## Films with (100) faces: minimum direct gap, electron affinity and mean nearest-neighbour distance

Listed here are 10 films with (100) faces, each with its minimum direct gap, electron affinity and mean nearest-neighbour distance as calculated in SIESTA at the PBE+D3 level.

| crystal | crystal structure | film | minimum direct gap (eV) | electron affinity (eV) | mean nearest-neighbour distance (Å) |
|---|---|---|---|---|---|
| ZnSnO3(100) | C2/m | 6.3 Å | 0.510 | 5.7 | 1.9841 |
| NaZnP(100) | P4/nmm | 12.0 Å | 0.863 | 2.6 | 2.5847 |
| AgP2(100) | P2_1/c | 11.3 Å | 1.061 | 2.7 | 2.2955 |
| SnO2(100) | – | 11 Å, O at the surface | 1.128 | 6.6 | 2.0802 |
| AlGa4As4P(100) | I-4m2 | 8.0 Å | 1.317 | 3.8 | 2.4462 |
| MgPbO2(100) | P4/nmm | 6.4 Å | 1.434 | 3.3 | 2.0955 |
| SiGeO4(100) | Cmmm | 9.2 Å | 1.972 | 5.7 | 1.7927 |
| LaSbO4(100) | Pbcn | 8.1 Å | 2.138 | 4.3 | 2.0684 |
| CaHgF4(100) | Cmmm | 10.9 Å | 2.152 | 5.6 | 2.2645 |
| CdSO4(100) | Pmn2_1 | 9.9 Å | 3.016 | 4.8 | 1.6372 |

There is a general tendency for the mean nearest-neighbour distance to be smaller in crystals whose electron affinity is larger, with some exceptions. One exception to this is SnO2(100), which has a larger electron affinity than CdSO4(100) (6.6 eV against 4.8 eV), yet its mean nearest-neighbour distance of 2.0802 Å is larger than the 1.6372 Å of CdSO4(100). A further exception is found in CaHgF4(100) and LaSbO4(100), where CaHgF4(100) has the larger electron affinity of the two (5.6 eV versus 4.3 eV) while its mean nearest-neighbour distance (2.2645 Å) is larger than that of LaSbO4(100) (2.0684 Å). The 3 crystals that contain phosphorus have a mean electron affinity of 3.0 eV, while the others average 5.1 eV.